The values of bulk modulus and mean nearest-neighbour distance below were calculated, not measured. They cover 9 crystals of space group Cmmm that contain ruthenium and were obtained with PBEsol in the unnamed plane-wave code.

| crystal | bulk modulus (GPa) | mean nearest-neighbour distance (Å) |
|---|---|---|
| Al7Ru | 116.3 | 2.7258 |
| Al3CoRu2 | 208.5 | 2.5134 |
| Al3PtRu2 | 218.4 | 2.5642 |
| TiAl5Ru6 | 222.5 | 2.5747 |
| V5Ru | 227.7 | 2.5425 |
| Ta2CuRu | 235.6 | 2.7345 |
| TaNb3Ru4 | 258.9 | 2.6583 |
| CuRuMo2 | 268.2 | 2.6584 |
| RuWO4 | 280.3 | 1.9566 |

Between the bulk modulus and the mean nearest-neighbour distance, this table shows no clear connection. The mean nearest-neighbour distance ranges from 1.9566 Å for RuWO4 to 2.7345 Å for Ta2CuRu.